# Minimum direct gap, ionisation energy and electron affinity in films with (11-20) faces

The table holds the minimum direct gap, ionisation energy and electron affinity of 10 films with (11-20) faces. All values are my own calculations with PBEsol, run in CP2K. The geometries come from an earlier relaxation with r2SCAN.

```
crystal,crystal structure,film,minimum direct gap (eV),ionisation energy (eV),electron affinity (eV)
SrCaCu2P2(11-20),P-3m1,6.0 Å,0.42,4.0,3.6
Zn4SeS3(11-20),P3m1,7.7 Å,2.44,6.1,3.6
HfSiC2(11-20),R3m,6.6 Å,0.86,3.8,3.0
MgZnTe2(11-20),P3m1,4.4 Å,2.90,5.9,3.0
Al2In3As3P2(11-20),R3m,8.3 Å,1.40,5.4,4.1
In3P2N(11-20),P3m1,3.9 Å,1.66,5.6,4.0
Al2GaAs2P(11-20),P3m1,4.0 Å,2.04,5.6,3.7
LiBC(11-20),P6_3/mmc,8.2 Å,1.16,4.7,3.6
MgCdTe2(11-20),R3m,6.9 Å,1.93,5.5,3.6
MgZn4S5(11-20),R3m,3.9 Å,3.05,6.3,3.3
```

On the whole, the minimum direct gap is larger where the ionisation energy is higher. SrCaCu2P2(11-20) does not fit this: its ionisation energy is higher than that of HfSiC2(11-20) (4.0 eV against 3.8 eV), yet its minimum direct gap is smaller (0.42 eV against 0.86 eV).